### Band gap, effective electron mass and volume per atom across a set of crystals that contain oxygen

Each row of the table is one of 6 crystals that contain oxygen. The columns hold band gap, effective electron mass and volume per atom. These were obtained from calculations with HSE06 in the unnamed code.

| crystal | structure | band gap (eV) | electron mass (mₑ) | volume per atom (Å³) |
|---|---|---|---|---|
| Bi2SeO2 | I4/mmm | 1.131 | 0.19 | 18.388 |
| ZnO | rock salt | 2.709 | 0.22 | 9.762 |
| SnO2 | rutile | 2.927 | 0.23 | 12.017 |
| TaNbAg2O6 | R3 | 3.581 | 0.75 | 12.211 |
| Na2TaNbO6 | R3 | 4.260 | 0.69 | 11.886 |
| HfO2 | P4_2/nmc | 6.335 | 0.85 | 11.052 |

The band gap and the effective electron mass mostly rise together. Where the band gap is larger, the effective electron mass is usually larger too. Na2TaNbO6 and TaNbAg2O6 are an example of an exception. Although the band gap of Na2TaNbO6 is larger, at 4.260 eV against 3.581 eV, its effective electron mass is smaller, at 0.69 mₑ against 0.75 mₑ.